Results for crystals that contain germanium: band gap, mean nearest-neighbour distance and onset of strong absorption

The following 16 crystals that contain germanium were calculated with r2SCAN in VASP. The table gives their band gap, mean nearest-neighbour distance and onset of strong absorption.

| crystal | band gap (eV) | mean nearest-neighbour distance (Å) | onset of absorption above 10 per μm (eV) |
|---|---|---|---|
| Ge3PbTe4 (R3m) | 0.7 | 2.8498 | 1.167 |
| Cu2GeS3 (Cc) | 0.4 | 2.2460 | 1.256 |
| ZnCu2GeS4 (I-4) | 1.0 | 2.2728 | 1.831 |
| Ge2PN3 (P2_1) | 1.1 | 1.6669 | 2.120 |
| MgBeGe2P4 (I-4) | 1.5 | 2.2812 | 2.459 |
| ZrGeO3 (cubic perovskite) | 1.7 | 2.2244 | 2.750 |
| HfGeO3 (cubic perovskite) | 1.8 | 2.2008 | 2.820 |
| BeGeP2 (I-42d) | 1.2 | 2.2117 | 2.902 |
| TiGeO3 (cubic perovskite) | 2.4 | 2.0886 | 3.177 |
| GeSnO3 (cubic perovskite) | 2.1 | 2.1713 | 3.262 |
| GeSiO3 (cubic perovskite) | 2.8 | 1.9372 | 3.787 |
| Zn2GeO4 (I-42d) | 2.5 | 1.8209 | 3.977 |
| ZnGeO3 (R3c) | 2.4 | 1.8968 | 4.238 |
| TiGeO4 (I-4) | 4.6 | 1.7520 | 4.999 |
| Sc2Ge2O7 (C2/m) | 5.1 | 1.8086 | 5.492 |
| Sr2SiGeO6 (Pmma) | 1.7 | 1.9977 | 6.345 |

Ranked by band gap, the crystals largely follow the same ranking in onset of strong absorption, but the match is not exact. One exception is GeSiO3 compared with Sr2SiGeO6. Its band gap of 2.8 eV exceeds the 1.7 eV of Sr2SiGeO6, while its onset of strong absorption of 3.787 eV is lower than the 6.345 eV of Sr2SiGeO6. The group series TiGeO3 3.177 eV, ZrGeO3 2.750 eV, HfGeO3 2.820 eV shows no monotonic trend in the onset of strong absorption. A mean onset of strong absorption of 4.085 eV is found for the 10 crystals that contain oxygen. The other crystals average 1.956 eV.

These calculations do not establish that every crystal listed can be made. Some are known only on paper.